## Calculated surface energy and net spin moment per atom of films that contain nickel

For 9 films that contain nickel we calculated the surface energy and net spin moment per atom with PBEsol, using VASP, and collected the results in the table below.

| crystal | crystal structure | film | surface energy (J/m²) | net moment per atom (μB) |
|---|---|---|---|---|
| Co4Ni(001) | Immm | 12.2 Å | 2.957 | 1.45 |
| FeNi2(110) | Pmmm | 6.0 Å | 2.348 | 1.37 |
| CoNiPt(110) | I4mm | 5.6 Å | 2.542 | 1.02 |
| FeNi2Pd2Pt(100) | C2 | 6.5 Å | 1.847 | 0.92 |
| CoNi2Pd2(110) | I4mm | 7.4 Å | 2.170 | 0.81 |
| Ni2Pt(001) | Immm | 3.9 Å | 2.323 | 0.68 |
| Ni2Pd(100) | Immm | 5.2 Å | 2.317 | 0.59 |
| MgNiO2(11-20) | R-3m | 6.0 Å | 2.014 | 0.44 |
| Na2LiNi3O6(001) | P-1 | 18.6 Å | 0.529 | 0.25 |

The surface energy ranges from 0.529 J/m² for Na2LiNi3O6(001) to 2.957 J/m² for Co4Ni(001). Across the table, a higher surface energy tends to go with a larger net spin moment per atom. Ni2Pd(100) and FeNi2Pd2Pt(100) are an example where the tendency fails: the surface energy of Ni2Pd(100) is higher (2.317 J/m² against 1.847 J/m²), and still its net spin moment per atom, 0.59 μB, is smaller than the 0.92 μB found for FeNi2Pd2Pt(100). With surface energies of 2.348 J/m² and 2.317 J/m², FeNi2(110) and Ni2Pd(100) are nearly alike in this respect. Their net spin moments per atom, however, are 1.37 μB and 0.59 μB.